Crystals of space group P3m1 that contain carbon: density, formation energy and lattice parameter a

This table gives the density, formation energy and lattice parameter a of 14 crystals of space group P3m1 that contain carbon. The figures were calculated, using PET-OMAD-S within UPET. The mean atomic mass is simply read off from the formula of each crystal, not obtained from the calculations.

```
crystal     mean atomic mass (u)  density (g/cm³)  formation energy (eV/atom)  a (Å)
GePb4C                       152            9.506                       0.565  3.580
TaNb2WC2                      96           11.914                      −0.463  3.086
SiPbC2                        65            7.681                       0.857  3.378
WSiC2                         59            8.504                       0.321  3.075
Ta2WSi3C6                     59            8.102                       0.121  3.183
HfTa2Si3C6                    58            7.731                      −0.006  3.256
Ge4SnC3                       56            5.949                       0.634  3.447
TaV2RuCN3                     55            9.706                      −0.638  2.820
CdSiCS                        46            4.970                       0.036  3.323
TiNb2CN2                      46            7.341                      −1.216  3.054
HfSi3C4                       39            5.541                      −0.132  3.176
MgAl2GeC                      33            3.532                       0.124  3.688
Si7SnC8                       26            3.880                      −0.066  3.137
Si3C                          24            2.756                       0.243  3.362
```

There is a tendency, rather than a strict rule, for a larger lattice parameter a to accompany a higher formation energy. One case running against this is HfTa2Si3C6, whose lattice parameter a (3.256 Å) exceeds that of WSiC2 (3.075 Å) while its formation energy (−0.006 eV/atom) is lower than that of WSiC2 (0.321 eV/atom). For the lattice parameter a, the extremes are MgAl2GeC (3.688 Å) and TaV2RuCN3 (2.820 Å), the former being the largest and the latter the smallest. Although WSiC2 and TiNb2CN2 are almost matched in lattice parameter a (3.075 Å versus 3.054 Å), they are well apart in formation energy (0.321 eV/atom versus −1.216 eV/atom). If we separate out the 3 crystals that contain germanium, their mean lattice parameter a comes to 3.572 Å, compared with 3.168 Å for the rest.